Below are the density, mean nearest-neighbour distance, minimum direct gap and effective electron mass of 8 crystals that contain hafnium, all calculated with AM05 in Quantum ESPRESSO.

```
crystal           density (g/cm³)  mean nearest-neighbour distance (Å)  minimum direct gap (eV)  electron mass (mₑ)
HfSi5N8 (F-43m)             5.564                                 1.86                      3.4               0.485
Sc2HfGeO7 (Cm)              5.062                                 1.88                      4.6               1.557
HfGeO4 (P-42_1m)            7.983                                 1.93                      2.5               0.423
HfSiC2 (P6_3mc)             7.341                                 1.97                      1.0               0.489
Zr3HfO8 (P-42m)             7.221                                 2.07                      4.2               0.793
KLaHf2O6 (Fm-3m)            7.621                                 2.22                      2.7               3.230
Zr3HfS8 (P-43m)             4.906                                 2.52                      0.9               0.377
Zr3HfSe8 (P-43m)            6.454                                 2.66                      0.5               0.233
```

KLaHf2O6 has the largest effective electron mass in the table, at 3.230 mₑ, and Zr3HfSe8 the smallest, at 0.233 mₑ. On the whole, the effective electron mass rises with the minimum direct gap in this table. Compare Zr3HfO8 with KLaHf2O6. The minimum direct gap of Zr3HfO8 is larger (4.2 eV against 2.7 eV), and still its effective electron mass of 0.793 mₑ is smaller than that of KLaHf2O6, which is 3.230 mₑ. The 4 crystals that contain oxygen have a mean effective electron mass of 1.501 mₑ, and the others one of 0.396 mₑ.